Calculated values of gap between filled and empty levels and substitution energy for a set of mercury-doped crystals that contain selenium

For this table we calculated the gap between filled and empty levels and substitution energy of 12 mercury-doped crystals that contain selenium, using r2SCAN as implemented in the unnamed plane-wave code.

\begin{tabular}{lrrrr}
\hline
crystal & crystal structure & defect & gap between filled and empty levels (eV) & substitution energy (eV) \\
\hline
Mg3Zn3SeS5 & P3m1 & Hg-doped, cell of 36 atoms & 1.975 & 1.49 \\
Zn4SeS3 & R3m & Hg-doped, cell of 32 atoms & 1.924 & 1.66 \\
Zn4CdTe4Se & Imm2 & Hg-doped, cell of 50 atoms & 1.417 & 0.87 \\
CdSe & wurtzite & Hg-doped, cell of 36 atoms & 0.989 & 1.06 \\
Ga3InSe4 & – & Hg-doped, sheet, cell of 32 atoms & 0.202 & 1.69 \\
Ga2Se3 & Cc & Hg-doped, cell of 50 atoms & 0.038 & 1.89 \\
GaInSe2 & – & Hg-doped, sheet, cell of 32 atoms & 0.000 & 1.47 \\
AlAgSe2 & I2\_12\_12\_1 & Hg-doped, −1.5\% biaxial strain in the (100) plane, cell of 32 atoms & 0.000 & 1.22 \\
GaCuSe2 & I-42d & Hg-doped, cell of 32 atoms & 0.000 & 1.49 \\
InAgSe2 & I-42d & Hg-doped, cell of 40 atoms & 0.000 & 1.82 \\
GaInCuAgSe4 & I-4 & Hg-doped, cell of 32 atoms & 0.000 & 1.49 \\
Cu3PSe4 & Pmn2\_1 & Hg-doped, cell of 32 atoms & 0.000 & 1.06 \\
\hline
\end{tabular}

At the upper end of the substitution energy range is Hg-doped Ga2Se3, with 1.89 eV. At the lower end is Hg-doped Zn4CdTe4Se, with 0.87 eV. We see no clear connection between substitution energy and gap between filled and empty levels across these crystals. All defects here carry no charge. Their energies refer to atoms exchanged with the pure elements.